We consider 6 films with (110) faces. Their mean nearest-neighbour distance and surface energy, given in the table, are results of SevenNet-0 calculations carried out in SevenNet.

| crystal | crystal structure | film | mean nearest-neighbour distance (Å) | surface energy (J/m²) |
|---|---|---|---|---|
| In(110) | bcc | 10.8 Å | 3.233 | 0.23 |
| Li2GaIr(110) | F-43m | 10.5 Å | 2.481 | 0.80 |
| TiAg2Au(110) | P4/mmm | 7.1 Å | 2.800 | 0.81 |
| CoCuAuPt(110) | Pmm2 | 6.7 Å | 2.593 | 1.39 |
| TiSi(110) | rock salt | 9.0 Å | 2.531 | 1.72 |
| VMn2Al(110) | Heusler | 6.1 Å | 2.475 | 2.29 |

The surface energy ranges from 0.23 J/m² for In(110) to 2.29 J/m² for VMn2Al(110). A larger mean nearest-neighbour distance is generally accompanied by a lower surface energy in this table.

One exception is CoCuAuPt(110). Its mean nearest-neighbour distance of 2.593 Å exceeds the 2.481 Å of Li2GaIr(110), while its surface energy, at 1.39 J/m², is higher than that of Li2GaIr(110), at 0.80 J/m². For Li2GaIr(110) and VMn2Al(110), the mean nearest-neighbour distances are nearly equal (2.481 Å, 2.475 Å), whereas the surface energies, 0.80 J/m² and 2.29 J/m², differ markedly.